For 10 crystals of space group I-4m2, effective electron mass, band gap and mean nearest-neighbour distance were calculated with r2SCAN in GPAW, and the table gives the results.

| crystal | electron mass (mₑ) | band gap (eV) | mean nearest-neighbour distance (Å) |
|---|---|---|---|
| Y2H2C | 1.5 | 0.586 | 2.206 |
| AlIn2Sb2P | 0.1 | 0.647 | 2.634 |
| AlGa2SbAs2 | 0.1 | 0.755 | 2.505 |
| AlIn2SbP2 | 0.1 | 0.832 | 2.533 |
| Al2InSbAs2 | 0.1 | 1.137 | 2.547 |
| SnBN2Cl | 0.3 | 1.422 | 1.783 |
| CaZn2O3 | 0.3 | 1.890 | 2.027 |
| ZrGeO4 | 0.6 | 3.611 | 1.925 |
| NbAlSi2O8 | 1.6 | 3.657 | 1.683 |
| Hf2SiSnO8 | 0.6 | 4.235 | 1.834 |

A larger mean nearest-neighbour distance tends to go with a smaller effective electron mass, with some exceptions. An exception is Y2H2C. Its mean nearest-neighbour distance, 2.206 Å, is larger than that of SnBN2Cl, 1.783 Å, but its effective electron mass, 1.5 mₑ, is larger than the 0.3 mₑ of SnBN2Cl.